## Net spin moment per atom and density of states near the Fermi level for single layers

For 6 single layers, the table gives the net spin moment per atom and density of states near the Fermi level, as calculated with WC in FLEUR MaX-R8.1. Structures: relaxed with r2SCAN before these calculations.

| crystal | net moment per atom (μB) | DOS within 0.2 eV of the Fermi level (states/eV per atom) |
|---|---|---|
| FeBr2 | 1.33 | 0.961 |
| FeCl2 | 1.33 | 0.815 |
| FeI2 | 1.33 | 1.147 |
| CoI2 | 0.93 | 1.718 |
| TiF3 | 0.25 | 0.989 |
| VWSe4 | 0.11 | 0.492 |

No clear link between net spin moment per atom and density of states near the Fermi level is visible here. Of the crystals, 3 contain iron. Their mean net spin moment per atom is 1.33 μB, against 0.43 μB for the others.